Calculated minimum direct gap, density and volume per atom of crystals of space group C2/m

Here we collect calculated values of the minimum direct gap, density and volume per atom for 10 crystals of space group C2/m. Every value comes from r2SCAN calculations run in VASP.

```
crystal,minimum direct gap (eV),density (g/cm³),volume per atom (Å³)
VGaO4,2.63,4.502,11.35
Li3In2CoO6,2.20,5.616,9.99
Ge5TeSe4,0.17,5.795,23.11
Hg2Pb3S5,0.81,8.038,24.44
AlIn3N4,1.69,7.626,11.64
TlAu3S2,0.92,9.322,25.51
Sn5PbTe6,0.25,6.607,32.80
Si,0.73,2.231,20.90
Si3Ge,1.08,3.146,20.70
Pb5Se3S2,0.68,7.841,28.31
```

As a general trend, a crystal with a larger minimum direct gap tends to have a smaller volume per atom. One case running against this is TlAu3S2, whose minimum direct gap (0.92 eV) exceeds that of Ge5TeSe4 (0.17 eV) while its volume per atom (25.51 Å³) is larger than that of Ge5TeSe4 (23.11 Å³). Of the crystals in the table, 3 contain lead. Their minimum direct gap averages 0.58 eV, against 1.35 eV for the others.